## Computed values of volume per atom and density for crystals of two elements

For this report I calculated the volume per atom and density of 13 crystals of two elements with SevenNet-0, using SevenNet, and the results are collected in the table. Unlike the other columns, the mean atomic mass comes from the formula and not from the calculations.

| crystal | structure | volume per atom (Å³) | density (g/cm³) | mean atomic mass (u) |
|---|---|---|---|---|
| Lu8Te | P-62m | 28.8 | 9.769 | 169.7 |
| In4Au | Ccce | 25.6 | 8.520 | 131.2 |
| ZrCu | Cmcm | 17.6 | 7.288 | 77.4 |
| LaPt | Cmcm | 25.5 | 10.855 | 167.0 |
| TiRh | CsCl type | 15.1 | 8.301 | 75.4 |
| FeMo2 | Fmmm | 14.3 | 9.612 | 82.6 |
| NiGe | Pnma | 13.6 | 7.991 | 65.7 |
| SnO2 | fluorite | 11.4 | 7.346 | 50.2 |
| Mn4N | Pm-3m | 10.5 | 7.394 | 46.8 |
| CoPd | Pmma | 13.5 | 10.197 | 82.7 |
| Ca2Ge | P6_3/mmc | 27.2 | 3.109 | 50.9 |
| ZrO2 | P4_2/nmc | 11.8 | 5.804 | 41.1 |
| Ru3As | Pm-3n | 14.1 | 11.110 | 94.5 |

Of all the crystals in the table, Lu8Te has the largest volume per atom (28.8 Å³) and Mn4N the smallest (10.5 Å³). When I compared the volume per atom with the mean atomic mass, a larger volume per atom was most of the time linked to a higher mean atomic mass. An example that breaks the pattern is Ca2Ge compared with Ru3As. Its volume per atom (27.2 Å³) is larger than that of Ru3As (14.1 Å³), and still its mean atomic mass (50.9 u) is lower than the 94.5 u of Ru3As.